Calculated electron affinity, ionisation energy, surface energy and band gap of films with (11-20) faces that contain phosphorus

The table lists the electron affinity, ionisation energy, surface energy and band gap of 13 films with (11-20) faces that contain phosphorus. All values were calculated with PBE in Quantum ESPRESSO 7.5.

| crystal | crystal structure | film | electron affinity (eV) | ionisation energy (eV) | surface energy (J/m²) | band gap (eV) |
|---|---|---|---|---|---|---|
| Li2Zn2AsP(11-20) | R3m | 6.2 Å | 3.465 | 4.21 | 0.544 | 0.748 |
| GaInSbP(11-20) | R3m | 8.6 Å | 3.947 | 4.80 | 0.234 | 0.853 |
| In5As2P3(11-20) | R3m | 6.4 Å | 4.426 | 5.09 | 0.552 | 0.661 |
| Ga4As3P(11-20) | R3m | 6.0 Å | 4.716 | 5.10 | 0.627 | 0.385 |
| In3AsP2(11-20) | P3m1 | 8.5 Å | 4.048 | 5.11 | 0.509 | 1.060 |
| AlIn4As3P2(11-20) | R3m | 8.5 Å | 4.001 | 5.12 | 0.464 | 1.115 |
| Al2In3As4P(11-20) | R3m | 6.3 Å | 4.622 | 5.15 | 0.536 | 0.529 |
| Al5SbAs3P(11-20) | R3m | 8.2 Å | 4.200 | 5.16 | 0.615 | 0.958 |
| In2PN(11-20) | P3m1 | 5.8 Å | 4.617 | 5.18 | 0.532 | 0.559 |
| AlIn2AsP2(11-20) | P3m1 | 10.4 Å | 4.149 | 5.27 | 0.614 | 1.122 |
| Al2SbP(11-20) | R3m | 4.1 Å | 3.655 | 5.54 | 0.458 | 1.881 |
| GaInP2(11-20) | P3m1 | 4.0 Å | 3.734 | 5.66 | 0.438 | 1.929 |
| Al2PN(11-20) | P3m1 | 3.5 Å | 3.074 | 5.69 | 0.356 | 2.618 |

The lowest ionisation energy belongs to Li2Zn2AsP(11-20) (4.21 eV). The highest belongs to Al2PN(11-20) (5.69 eV). In most cases, a larger band gap comes with a higher ionisation energy. An exception is GaInSbP(11-20). Its band gap of 0.853 eV is larger than the 0.529 eV of Al2In3As4P(11-20). Its ionisation energy of 4.80 eV is lower than the 5.15 eV of Al2In3As4P(11-20). In3AsP2(11-20) and In2PN(11-20) are another exception. In3AsP2(11-20) has the larger band gap, with 1.060 eV against 0.559 eV. Yet its ionisation energy is lower than that of In2PN(11-20), with 5.11 eV against 5.18 eV. Crystals that contain arsenic number 8. On average their ionisation energy is 5.03 eV, against 5.37 eV for the others.